Results for films that contain selenium: surface energy and mean nearest-neighbour distance

The table lists surface energy and mean nearest-neighbour distance for 13 films that contain selenium. I calculated every value with PET-OMAD-S, running UPET 0.3.1.

```json
[
  {"crystal": "GaCuSe2(110)", "crystal structure": "I-42d", "film": "6.0 Å", "surface energy (J/m²)": 0.354, "mean nearest-neighbour distance (Å)": 2.3541},
  {"crystal": "Zn2CdSe3(11-20)", "crystal structure": "P3m1", "film": "4.1 Å", "surface energy (J/m²)": 0.290, "mean nearest-neighbour distance (Å)": 2.4016},
  {"crystal": "PdSe2(010)", "crystal structure": "Pa-3", "film": "6.3 Å", "surface energy (J/m²)": 0.295, "mean nearest-neighbour distance (Å)": 2.4497},
  {"crystal": "Mg2SeS(100)", "crystal structure": "Pmmn", "film": "7.5 Å", "surface energy (J/m²)": 0.818, "mean nearest-neighbour distance (Å)": 2.4760},
  {"crystal": "Cd5SeS4(11-20)", "crystal structure": "R3m", "film": "8.3 Å", "surface energy (J/m²)": 0.389, "mean nearest-neighbour distance (Å)": 2.4821},
  {"crystal": "NaLiAl2Se4(100)", "crystal structure": "C222_1", "film": "9.1 Å", "surface energy (J/m²)": 0.926, "mean nearest-neighbour distance (Å)": 2.4843},
  {"crystal": "LaSeF(11-20)", "crystal structure": "P6_3/mmc", "film": "4.2 Å", "surface energy (J/m²)": 0.225, "mean nearest-neighbour distance (Å)": 2.5454},
  {"crystal": "ZnSnTeSe(11-20)", "crystal structure": "R3m", "film": "8.1 Å", "surface energy (J/m²)": 0.164, "mean nearest-neighbour distance (Å)": 2.5544},
  {"crystal": "CdSe(110)", "crystal structure": "rock salt", "film": "4.0 Å", "surface energy (J/m²)": 0.400, "mean nearest-neighbour distance (Å)": 2.5877},
  {"crystal": "Ta4InTe4Se4(001)", "crystal structure": "F-43m", "film": "11.0 Å", "surface energy (J/m²)": 0.325, "mean nearest-neighbour distance (Å)": 2.6015},
  {"crystal": "Cd3Te2Se(11-20)", "crystal structure": "P3m1", "film": "8.9 Å", "surface energy (J/m²)": 0.249, "mean nearest-neighbour distance (Å)": 2.6826},
  {"crystal": "SnPb4Se5(100)", "crystal structure": "I4/mmm", "film": "4.3 Å", "surface energy (J/m²)": 0.260, "mean nearest-neighbour distance (Å)": 2.8087},
  {"crystal": "Na2Se(110)", "crystal structure": "antifluorite", "film": "19.3 Å", "surface energy (J/m²)": 0.370, "mean nearest-neighbour distance (Å)": 2.9006}
]
```

For these crystals, the mean nearest-neighbour distance does not follow the surface energy in any obvious way. In terms of mean nearest-neighbour distance, the range runs from 2.3541 Å for GaCuSe2(110) up to 2.9006 Å for Na2Se(110).